Minimum optical phonon frequency, formation energy and bulk modulus of crystals of space group Pa-3

Values of minimum optical phonon frequency, formation energy and bulk modulus for 6 crystals of space group Pa-3. They were calculated in VASP with PBE.

```json
[
  {"crystal": "SnO2", "min. optical phonon at Γ (cm⁻¹)": 97.0, "formation energy (eV/atom)": -1.542, "bulk modulus (GPa)": 189.8},
  {"crystal": "PdAs2", "min. optical phonon at Γ (cm⁻¹)": 87.1, "formation energy (eV/atom)": -0.319, "bulk modulus (GPa)": 110.2},
  {"crystal": "PtSb2", "min. optical phonon at Γ (cm⁻¹)": 71.7, "formation energy (eV/atom)": -0.475, "bulk modulus (GPa)": 105.4},
  {"crystal": "PdSe2", "min. optical phonon at Γ (cm⁻¹)": 68.1, "formation energy (eV/atom)": -0.259, "bulk modulus (GPa)": 84.7},
  {"crystal": "CoSb2", "min. optical phonon at Γ (cm⁻¹)": 44.3, "formation energy (eV/atom)": -0.021, "bulk modulus (GPa)": 97.3},
  {"crystal": "SnS2", "min. optical phonon at Γ (cm⁻¹)": -43.0, "formation energy (eV/atom)": -0.119, "bulk modulus (GPa)": 71.8}
]
```

The formation energy of CoSb2 is −0.021 eV/atom, the highest here. The formation energy of SnO2 is −1.542 eV/atom, the lowest here. Minimum optical phonon frequency and formation energy tend to move in opposite directions. Where the minimum optical phonon frequency is higher, the formation energy is mostly lower. Compare PdAs2 with PtSb2. PdAs2 has the higher minimum optical phonon frequency (87.1 cm⁻¹ against 71.7 cm⁻¹), but its formation energy is higher (−0.319 eV/atom against −0.475 eV/atom). Some frequencies below may be negative. These are imaginary frequencies, and they mean the structure is not stable in this form.